Comparison of films with (100) faces by mean nearest-neighbour distance, net spin moment per atom and density of states near the Fermi level

The table lists mean nearest-neighbour distance, net spin moment per atom and density of states near the Fermi level for 8 films with (100) faces, calculated with PBEsol in the unnamed code.

```json
[
  {"crystal": "VO2(100)", "crystal structure": "P4_2/mnm", "film": "4.5 Å", "mean nearest-neighbour distance (Å)": 1.786, "net moment per atom (μB)": 0.333, "DOS within 0.2 eV of the Fermi level (states/eV per atom)": 0.4},
  {"crystal": "Zr3MnCo2B3C3(100)", "crystal structure": "–", "film": "10 Å, Mn at the surface", "mean nearest-neighbour distance (Å)": 1.814, "net moment per atom (μB)": 0.230, "DOS within 0.2 eV of the Fermi level (states/eV per atom)": 0.5},
  {"crystal": "VWO4(100)", "crystal structure": "Cmmm", "film": "13.2 Å", "mean nearest-neighbour distance (Å)": 1.881, "net moment per atom (μB)": 0.238, "DOS within 0.2 eV of the Fermi level (states/eV per atom)": 0.4},
  {"crystal": "ThFe2SiC(100)", "crystal structure": "Cmcm", "film": "5.8 Å", "mean nearest-neighbour distance (Å)": 2.047, "net moment per atom (μB)": 0.256, "DOS within 0.2 eV of the Fermi level (states/eV per atom)": 1.0},
  {"crystal": "MnP(100)", "crystal structure": "–", "film": "10 Å, P at the surface", "mean nearest-neighbour distance (Å)": 2.252, "net moment per atom (μB)": 0.752, "DOS within 0.2 eV of the Fermi level (states/eV per atom)": 0.8},
  {"crystal": "FeNi(100)", "crystal structure": "C2", "film": "8.1 Å", "mean nearest-neighbour distance (Å)": 2.424, "net moment per atom (μB)": 1.669, "DOS within 0.2 eV of the Fermi level (states/eV per atom)": 0.9},
  {"crystal": "CoNiRu(100)", "crystal structure": "P2_1/m", "film": "8.7 Å", "mean nearest-neighbour distance (Å)": 2.439, "net moment per atom (μB)": 0.713, "DOS within 0.2 eV of the Fermi level (states/eV per atom)": 1.6},
  {"crystal": "KMnCoAs2(100)", "crystal structure": "I-4m2", "film": "3.8 Å", "mean nearest-neighbour distance (Å)": 2.480, "net moment per atom (μB)": 0.911, "DOS within 0.2 eV of the Fermi level (states/eV per atom)": 0.5}
]
```

As a rule, where the mean nearest-neighbour distance is larger, the net spin moment per atom is larger too. Compare VWO4(100) with VO2(100): the mean nearest-neighbour distance of VWO4(100) is larger at 1.881 Å (against 1.786 Å), but its net spin moment per atom of 0.238 μB is smaller than the 0.333 μB of VO2(100). With almost equal mean nearest-neighbour distances (2.424 Å and 2.439 Å), FeNi(100) and CoNiRu(100) still differ clearly in net spin moment per atom: 1.669 μB against 0.713 μB. Of all entries, VO2(100) shows the smallest mean nearest-neighbour distance, 1.786 Å, and KMnCoAs2(100) the largest mean nearest-neighbour distance, 2.480 Å.